Using MACE-MPA-0 in MACE 0.3.16, I worked out the elastic constant C12, elastic constant C33, mean nearest-neighbour distance and minimum optical phonon frequency for 8 crystals of space group R-3m, and these calculated values make up the table below.

\begin{tabular}{lrrrr}
\hline
crystal & C12 (GPa) & C33 (GPa) & mean nearest-neighbour distance (Å) & min. optical phonon at Γ (cm⁻¹) \\
\hline
Zr4HfO10 & 149 & 290.7 & 2.216 & 71.25 \\
Co3Ni2Si10 & 141 & 303.8 & 2.312 & 63.49 \\
Rb5AuSb2 & 13 & 38.7 & 3.341 & 31.86 \\
ZrTa & 129 & 153.1 & 3.059 & -37.81 \\
ZrCuN2 & 199 & 214.1 & 2.222 & -88.41 \\
V4MoN5 & 207 & 339.7 & 2.046 & -90.90 \\
Ta3Fe3S8 & 55 & 110.2 & 2.283 & -150.35 \\
RbKCd2O3 & 37 & 23.9 & 2.445 & -174.35 \\
\hline
\end{tabular}

The elastic constant C12 is highest for V4MoN5, at 207 GPa, and lowest for Rb5AuSb2, at 13 GPa. Crystals whose elastic constant C33 is higher mostly turn out to have a higher elastic constant C12 as well.

One exception concerns Co3Ni2Si10 and ZrCuN2. The elastic constant C33 is higher for Co3Ni2Si10 (303.8 GPa) than for ZrCuN2 (214.1 GPa), while the elastic constant C12 of Co3Ni2Si10, at 141 GPa, is lower than that of ZrCuN2, at 199 GPa. Taking the 3 crystals that contain zirconium on their own gives a mean elastic constant C12 of 159 GPa, while the rest of the table averages 91 GPa. It should be pointed out that the negative frequencies in the table are imaginary frequencies written with a minus sign. Their presence means the structure is not stable as it stands.